### Band gap and formation energy in a set of crystals that contain scandium

Here I report calculated band gap and formation energy for 16 crystals that contain scandium. All values come from PBE calculations carried out in CP2K.

```
crystal            band gap (eV)  formation energy (eV/atom)
La2ScAlO6 (R-3)             4.53                     −3.3543
Sc2GeSe4 (I-4m2)            0.50                     −1.2230
ScAl3Ga4S12 (R3)            1.25                     −0.8582
Sc3AlIn2N6 (C2/m)           1.59                     −0.9678
ScCuTe2 (R-3m)              0.00                     −0.6548
Sc3InN4 (C2/c)              1.08                     −1.3941
ScGaAu (P6_3mc)             0.00                     −0.7591
ScInN2 (Cmmm)               0.99                     −0.7856
Sc2TaNbO8 (C2)              3.26                     −3.1175
Sc3AlGa4S12 (R3)            1.26                     −1.0530
ScAlO3 (R3)                 4.36                     −3.2089
Sc3InB (Pm-3m)              0.00                     −0.4241
NaLiSc2F8 (P2/m)            5.96                     −3.4998
YSc4AlIn2N8 (Pm)            0.95                     −1.2079
Sc5ZrN6 (C2/m)              0.00                     −1.9610
YSc2GaN4 (P2/m)             0.55                     −1.3483
```

I find the highest formation energy for Sc3InB and the lowest for NaLiSc2F8, at −0.4241 eV/atom and −3.4998 eV/atom respectively. Across the table, the formation energy and the band gap broadly move in opposite directions. Compare ScAl3Ga4S12 and Sc5ZrN6. The formation energy of ScAl3Ga4S12 is higher (−0.8582 eV/atom against −1.9610 eV/atom), but its band gap is larger (1.25 eV against 0.00 eV), contrary to the tendency. Among the crystals, 3 contain oxygen. Their mean formation energy is −3.2269 eV/atom, compared with −1.2413 eV/atom for the others.